The table lists the distance to the site's neighbours and change in volume per atom of 7 point defects in crystals that contain selenium, which we calculate with LDA in VASP.

| crystal | crystal structure | defect | mean distance to neighbours (Å) | change in volume (%) |
|---|---|---|---|---|
| Zn5TeSe4 | R3m | 20% Al | 2.45 | 2.755 |
| PdTeSe | P3m1 | P-doped, cell of 27 atoms | 2.45 | −1.173 |
| ZnCdSeS | P3m1 | Sb-doped, cell of 32 atoms | 2.58 | 1.112 |
| Cd2TeSe | P-4m2 | Sb-doped, cell of 32 atoms | 2.70 | −0.220 |
| LaY3Se4 | Pm-3m | Lu-doped, cell of 32 atoms | 2.75 | −1.728 |
| Mg3SeS2 | P-3m1 | Te-doped, cell of 24 atoms | 2.76 | 2.540 |
| Sn2SeS3 | P3m1 | 16.7% Br, −1% biaxial strain in the (0001) plane | 2.90 | 2.445 |

Across the table, the distance to the site's neighbours gives no clear guide to the change in volume per atom. Despite a similar distance to the site's neighbours, 2.75 Å for Lu-doped LaY3Se4 and 2.76 Å for Te-doped Mg3SeS2, the two differ clearly in the change in volume per atom: −1.728 % against 2.540 %.